# Calculated Debye temperature, mean nearest-neighbour distance and bulk modulus of crystals of space group Cmcm

The table below lists the Debye temperature, mean nearest-neighbour distance and bulk modulus of 10 crystals of space group Cmcm, all calculated with SevenNet-0 in SevenNet.

```
crystal    elastic Debye temperature (K)  mean nearest-neighbour distance (Å)  bulk modulus (GPa)
BaSO4                             262.32                               1.7017                43.2
NdCN2F                            363.83                               1.7141                80.3
LaCN2F                            373.83                               1.7638                94.3
MgWO4                             337.44                               1.8542                47.9
MgGe2O5                           576.55                               1.8846               163.3
Al2SnO5                           589.06                               1.8991               158.8
Sc2SnO5                           499.64                               2.0569               147.7
Hf3Pd2Si3                         263.70                               2.5257               158.9
Ni2W                              305.69                               2.5447               257.3
ZrHfAl6                           306.34                               2.8286               101.8
```

The mean nearest-neighbour distance is largest for ZrHfAl6, at 2.8286 Å, and smallest for BaSO4, at 1.7017 Å. There is a general tendency for the bulk modulus to be higher in crystals whose mean nearest-neighbour distance is larger, even if not every pair follows it. One exception is ZrHfAl6 compared with MgGe2O5. Its mean nearest-neighbour distance of 2.8286 Å exceeds the 1.8846 Å of MgGe2O5, while its bulk modulus of 101.8 GPa is lower than the 163.3 GPa of MgGe2O5. The crystals Hf3Pd2Si3 and Ni2W have nearly the same mean nearest-neighbour distance, 2.5257 Å and 2.5447 Å, yet their bulk modulus differs clearly: 158.9 GPa against 257.3 GPa.